### Crystals of four elements: formation energy and volume per atom

The values in the following table are formation energy and volume per atom for 6 crystals of four elements, all computed with revPBE+D3 in GPAW. These results say nothing about whether every one of these crystals can actually be made, and some are known only from calculations.

```
crystal,structure,formation energy (eV/atom),volume per atom (Å³)
Mg2SiGeO6,R3,-2.4182,9.51
InBAsP,R3m,0.2372,19.20
AlInAsP,R3m,-0.3774,24.27
BiSbTeSe2,R3m,-0.2517,29.53
CsKTeCl6,F-43m,-1.5574,31.78
RbKIBr,P4/mmm,-1.9288,47.64
```

Knowing the formation energy of a crystal here says little about its volume per atom. The highest formation energy in the table belongs to InBAsP (0.2372 eV/atom), the lowest to Mg2SiGeO6 (−2.4182 eV/atom).